Table of density of states near the Fermi level, change in volume per atom and substitution energy for platinum-doped crystals

Here are calculated density of states near the Fermi level, change in volume per atom and substitution energy for 6 platinum-doped crystals. The calculations were done with PBEsol in the unnamed code.

```
crystal  crystal structure                      defect  DOS within 0.4 eV of the Fermi level (states/eV per atom)  change in volume (%)  substitution energy (eV)
Ta2Si               I4/mcm  Pt-doped, cell of 24 atoms                                                       0.59                  1.33                      0.50
TiN              rock salt  Pt-doped, cell of 54 atoms                                                       0.45                  0.91                      7.98
AlRu             CsCl type  Pt-doped, cell of 32 atoms                                                       0.80                  0.78                      1.82
IrO2                rutile  Pt-doped, cell of 24 atoms                                                       0.46                  0.36                      1.09
CuAu                P4/mmm  Pt-doped, cell of 32 atoms                                                       0.28                 -0.49                     -0.26
AuSn             NiAs type  Pt-doped, cell of 32 atoms                                                       0.34                 -0.72                     -0.68
```

Crystals with a larger change in volume per atom mostly have a higher density of states near the Fermi level as well, though not in every case. Pt-doped Ta2Si does not fit the trend. Compared with Pt-doped AlRu, its change in volume per atom is larger (1.33 % against 0.78 %), while its density of states near the Fermi level is lower (0.59 states/eV per atom against 0.80 states/eV per atom). Density of states near the Fermi level ranges from 0.28 states/eV per atom for Pt-doped CuAu up to 0.80 states/eV per atom for Pt-doped AlRu.